The change in volume per atom, substitution energy and distance to the site's neighbours of gallium-doped crystals

This table brings together 11 gallium-doped crystals and reports their change in volume per atom, substitution energy and distance to the site's neighbours, which we compute with PET-OMat-S in UPET.

```json
[
  {"crystal": "C", "crystal structure": "I4_1/amd", "defect": "Ga-doped, −1% biaxial strain in the (001) plane, cell of 32 atoms", "change in volume (%)": 2.8, "substitution energy (eV)": 8.48, "mean distance to neighbours (Å)": 1.81},
  {"crystal": "HfSi5N8", "crystal structure": "Pm", "defect": "Ga-doped, cell of 42 atoms", "change in volume (%)": 1.7, "substitution energy (eV)": 2.85, "mean distance to neighbours (Å)": 1.90},
  {"crystal": "Ge3N4", "crystal structure": "Fd-3m", "defect": "Ga-doped, cell of 28 atoms", "change in volume (%)": 0.8, "substitution energy (eV)": 0.28, "mean distance to neighbours (Å)": 1.97},
  {"crystal": "Mg2Zn4Se3S3", "crystal structure": "P3m1", "defect": "Ga-doped, cell of 36 atoms", "change in volume (%)": 0.5, "substitution energy (eV)": 1.07, "mean distance to neighbours (Å)": 2.45},
  {"crystal": "Si3Ge3Sn2", "crystal structure": "Cm", "defect": "Ga-doped, cell of 32 atoms", "change in volume (%)": 0.5, "substitution energy (eV)": -0.20, "mean distance to neighbours (Å)": 2.51},
  {"crystal": "SiGe4", "crystal structure": "R-3m", "defect": "Ga-doped, cell of 30 atoms", "change in volume (%)": 0.0, "substitution energy (eV)": 0.19, "mean distance to neighbours (Å)": 2.46},
  {"crystal": "TiNbAl6", "crystal structure": "C2/m", "defect": "Ga-doped, cell of 24 atoms", "change in volume (%)": -0.1, "substitution energy (eV)": 0.11, "mean distance to neighbours (Å)": 2.83},
  {"crystal": "Si3GeSnC3", "crystal structure": "P3m1", "defect": "Ga-doped, cell of 32 atoms", "change in volume (%)": -0.4, "substitution energy (eV)": -0.19, "mean distance to neighbours (Å)": 2.35},
  {"crystal": "Zn2HgTe2Se", "crystal structure": "Cm", "defect": "Ga-doped, +4.5% biaxial strain in the (10-10) plane, cell of 24 atoms", "change in volume (%)": -0.5, "substitution energy (eV)": -0.17, "mean distance to neighbours (Å)": 2.62},
  {"crystal": "Si7Sn", "crystal structure": "R3", "defect": "Ga-doped, cell of 32 atoms", "change in volume (%)": -1.5, "substitution energy (eV)": -0.17, "mean distance to neighbours (Å)": 2.48},
  {"crystal": "ZnSnSb2", "crystal structure": "I-42d", "defect": "Ga-doped, cell of 32 atoms", "change in volume (%)": -1.6, "substitution energy (eV)": -0.05, "mean distance to neighbours (Å)": 2.70}
]
```

Ga-doped C has the highest substitution energy in the table, 8.48 eV, and Ga-doped Si3Ge3Sn2 the lowest, −0.20 eV. As a rule, the crystals with the higher substitution energy also show the larger change in volume per atom. One exception involves Ga-doped ZnSnSb2 and Ga-doped Si3Ge3Sn2. Although Ga-doped ZnSnSb2 has the higher substitution energy, with −0.05 eV against −0.20 eV, its change in volume per atom of −1.6 % is smaller than that of Ga-doped Si3Ge3Sn2, 0.5 %.

All defects here are neutral. Their energies assume that atoms are exchanged with the pure elements.